Using HSE06@PBE in GPAW, we calculated the ionisation energy and band gap of 12 sheets that contain iodine, and the results are collected in the table below. Each structure had first been relaxed with r2SCAN+D3(BJ), a separate method from that used for the calculations themselves.

```
crystal           form  ionisation energy (eV)  band gap (eV)
LaIO          2 layers                     7.1           5.27
Mg4I5Br3  single layer                     7.0           4.72
MgI2          4 layers                     7.0           4.56
ZnI2          2 layers                     6.6           3.57
BiI3          2 layers                     6.9           3.18
Cd2I3Cl   single layer                     6.9           3.13
PbI2          3 layers                     6.7           3.01
BiSbI6    single layer                     6.6           2.95
SbI3      single layer                     6.5           2.82
HgI2          2 layers                     6.6           2.43
BiSbS2I2      2 layers                     6.1           2.33
NbI2O         3 layers                     5.5           1.67
```

On the whole, crystals with a larger band gap also have a higher ionisation energy, though the rule is not strict. The trend is not without exceptions. The band gap of ZnI2 is larger than that of Cd2I3Cl, 3.57 eV compared with 3.13 eV, but the ionisation energy of ZnI2 is lower: 6.6 eV against 6.9 eV. No crystal in the table has an ionisation energy above that of LaIO, which comes to 7.1 eV, and none falls below that of NbI2O, at 5.5 eV.